Calculations with r2SCAN in the unnamed plane-wave code give the shear modulus, transverse speed of sound and minimum direct gap for each of the 13 crystals of four elements in the table.

```
crystal       structure  shear modulus (GPa)  transverse speed of sound (km/s)  minimum direct gap (eV)
Ca2MgTeO6         Fm-3m                 92.5                              4.47                      3.8
TiMnRhGe          F-43m                116.8                              3.64                      0.5
Sc2AlBiO6            R3                 70.2                              3.45                      2.9
ZrSiN2O            P2_1                 40.7                              3.43                      3.7
AlIn2BP4             Cm                 45.1                              3.37                      0.5
GaInAsP      I2_12_12_1                 40.5                              2.84                      1.0
GaInCu2O4         P-3m1                 46.7                              2.71                      1.5
LaSc2S4Cl        P4/mmm                 17.6                              2.49                      1.0
AlGa2In3Sb6        C222                 27.2                              2.25                      0.3
BaCaW2O8            I-4                 28.6                              2.14                      4.8
ZnAg2SnS4         I-42m                 18.0                              1.94                      0.7
GaInAg2Se4          I-4                 15.3                              1.65                      0.6
RbSeCF3          P2_1/c                  3.7                              1.12                      4.3
```

Crystals with a higher shear modulus tend to have a higher transverse speed of sound as well, though not without exception. Compare GaInCu2O4 with ZrSiN2O: the shear modulus is higher for GaInCu2O4 (46.7 GPa) than for ZrSiN2O (40.7 GPa), while the transverse speed of sound of GaInCu2O4 (2.71 km/s) is lower than that of ZrSiN2O (3.43 km/s). This is an exception to the tendency. Among the crystals, 5 contain oxygen. Their mean transverse speed of sound is 3.24 km/s, while the other crystals have a mean of 2.41 km/s. Of the crystals in the table, Ca2MgTeO6 has the highest transverse speed of sound (4.47 km/s) and RbSeCF3 has the lowest transverse speed of sound (1.12 km/s).